### Crystals of space group R-3m that contain selenium compared by band gap and volume per atom

The band gap and volume per atom listed here for 10 crystals of space group R-3m that contain selenium are calculated values (LDA, Quantum ESPRESSO). As a rule, LDA underestimates band gaps compared with measurement. LDA usually gives volumes slightly smaller than measured, and so densities slightly too high.

```
crystal	band gap (eV)	volume per atom (Å³)
Pb4Te3Se	0.404	31.059
Pb2TeSe	0.295	29.822
Sb2Te2Se	0.000	28.879
Sb2TeSe2	0.000	26.982
KYSe2	1.633	26.876
YTlSe2	0.760	26.763
NaInSe2	0.905	22.846
Cs2CdSe2O6	3.903	17.378
Rb2CdSe2O6	4.016	16.078
K2CdSe2O6	4.005	15.132
```

No steady rise or fall in band gap appears down the group: K2CdSe2O6 4.005 eV, Rb2CdSe2O6 4.016 eV, Cs2CdSe2O6 3.903 eV. Sorting by volume per atom roughly reverses the order by band gap, with smaller band gaps mostly among crystals of larger volume per atom.

The tendency fails for Pb4Te3Se compared with Sb2TeSe2. Its volume per atom is larger (31.059 Å³ against 26.982 Å³), but its band gap is larger (0.404 eV against 0.000 eV). Sb2TeSe2 and KYSe2 have nearly the same volume per atom (26.982 Å³ and 26.876 Å³) but clearly different band gaps (0.000 eV and 1.633 eV).